Computed lattice parameter a and density of crystals of space group P-43m that contain tungsten

The table lists lattice parameter a and density for 6 crystals of space group P-43m that contain tungsten. We compute every value with PBE, running VASP.

| crystal | a (Å) | density (g/cm³) |
|---|---|---|
| NbWS4 | 5.23 | 4.7 |
| WSe4 | 5.45 | 5.1 |
| HfWS4 | 5.34 | 5.4 |
| Cu4W | 4.40 | 8.5 |
| WC4 | 3.55 | 8.6 |
| W3N4 | 4.55 | 10.7 |

The lattice parameter a runs from 3.55 Å for WC4 up to 5.45 Å for WSe4. When the density goes up, the lattice parameter a mostly goes down. Not every pair follows it. WSe4 has a density of 5.1 g/cm³ and NbWS4 one of 4.7 g/cm³, but the lattice parameter a of WSe4 is 5.45 Å, which is larger than the 5.23 Å of NbWS4.

Keep in mind that PBE usually makes volumes slightly too large and densities slightly too small.